# Effective electron mass and minimum direct gap of crystals that contain oxygen

The table below contains 8 crystals that contain oxygen. For each of them it gives the effective electron mass and minimum direct gap, which were calculated with GLLB-SC using GPAW. Before these calculations, all structures were relaxed with a different method, r2SCAN.

| crystal | structure | electron mass (mₑ) | minimum direct gap (eV) |
|---|---|---|---|
| Y2SiGeO7 | Cm | 0.5 | 8.0 |
| MgHf2ZnO6 | R3 | 0.5 | 7.6 |
| ZrHfO4 | I4_1/a | 1.2 | 7.5 |
| SrCaHf2O6 | I-42m | 0.9 | 7.3 |
| ZrSi3O8 | C2/m | 1.2 | 6.1 |
| ZrTeH2O6 | R-3 | 1.2 | 5.4 |
| Sr2HfTiO6 | P4/mmm | 0.9 | 4.8 |
| Cs2SrV4O12 | P4/mmm | 3.2 | 4.4 |

Crystals with a larger minimum direct gap mostly have a smaller effective electron mass, though not in every case. Not every pair follows the trend. ZrHfO4, whose minimum direct gap is larger than that of Sr2HfTiO6 (7.5 eV versus 4.8 eV), has an effective electron mass of 1.2 mₑ, which is larger than the 0.9 mₑ found for Sr2HfTiO6. The mean minimum direct gap is 5.5 eV for the 3 crystals that contain strontium and 6.9 eV for all the others.